Below are band gap, volume per atom and density of 7 crystals of space group R-3m that contain lithium. All values were calculated with PBE using Quantum ESPRESSO.

| crystal | band gap (eV) | volume per atom (Å³) | density (g/cm³) |
|---|---|---|---|
| LiBiO2 | 1.20 | 13.79 | 7.462 |
| LiPO2 | 0.64 | 9.90 | 2.931 |
| Li5Sn2 | 0.00 | 18.07 | 3.572 |
| LiSbO2 | 0.57 | 12.97 | 5.143 |
| Li3In2 | 0.00 | 19.20 | 4.332 |
| LiAsO2 | 1.06 | 10.91 | 4.334 |
| Li | 0.00 | 20.25 | 0.569 |

LiPO2 0.64 eV, LiAsO2 1.06 eV, LiSbO2 0.57 eV, LiBiO2 1.20 eV. The band gap does not change in one direction down the group. Crystals with a larger band gap mostly have a smaller volume per atom. Compare LiBiO2 with LiPO2: band gap 1.20 eV and 0.64 eV, volume per atom 13.79 Å³ and 9.90 Å³. Here the larger band gap comes with the larger volume per atom. The 4 crystals that contain oxygen have a mean band gap of 0.87 eV, the others one of 0.00 eV.

PBE tends to overestimate volumes slightly. The densities are therefore usually slightly below the measured ones.